## Computed outward shift of the neighbours and maximum shift of a host atom, point defects in crystals that contain silicon

LAMMPS 22 Jul 2025 was used with Tersoff to calculate the outward shift of the neighbours and maximum shift of a host atom of the 9 point defects in crystals that contain silicon tabulated below.

```
crystal  crystal structure                                                                                          defect  mean outward shift of neighbours (Å)  max. shift of a host atom (Å)
SiC2                  P3m1      Si-on-C antisite (site 3 of 4), −1.2% biaxial strain in the (0001) plane, cell of 24 atoms                                 0.323                            0.3
Si11Ge               P-4m2                                                      Si vacancy (site 3 of 6), cell of 47 atoms                                 0.216                            0.2
Si7Ge                P-43m                                            Si vacancy (next to 1 Ge and 3 Si), cell of 31 atoms                                 0.211                            0.2
Si3Ge                   Pm                                                      Si vacancy (site 1 of 9), cell of 23 atoms                                 0.144                            0.2
SiGe3               P2_1/m                                                             Ge-on-Si antisite, cell of 32 atoms                                 0.033                            0.0
Si4Ge                   C2                                                                    Ge vacancy, cell of 29 atoms                                −0.133                            0.6
Si3C                  P3m1                                                C-on-Si antisite (site 3 of 9), cell of 36 atoms                                −0.351                            0.5
SiGe                   R3m  Si vacancy (next to 1 Ge and 3 Si), +2.4% biaxial strain in the (0001) plane, cell of 31 atoms                                −0.594                            2.5
Si5Ge3                Amm2                                                      Ge vacancy (site 2 of 2), cell of 31 atoms                                −0.659                            2.6
```

Of the crystals listed, the Ge-on-Si antisite in SiGe3 has the smallest maximum shift of a host atom (0.0 Å) and the Ge vacancy in Si5Ge3 the largest (2.6 Å). Crystals with a larger outward shift of the neighbours generally have a smaller maximum shift of a host atom, although the pattern is not without exceptions. The trend does not hold for the Si-on-C antisite in SiC2 and the Ge-on-Si antisite in SiGe3. Although the Si-on-C antisite in SiC2 has the larger outward shift of the neighbours of the two (0.323 Å versus 0.033 Å), its maximum shift of a host atom of 0.3 Å is larger than that of the Ge-on-Si antisite in SiGe3 (0.0 Å).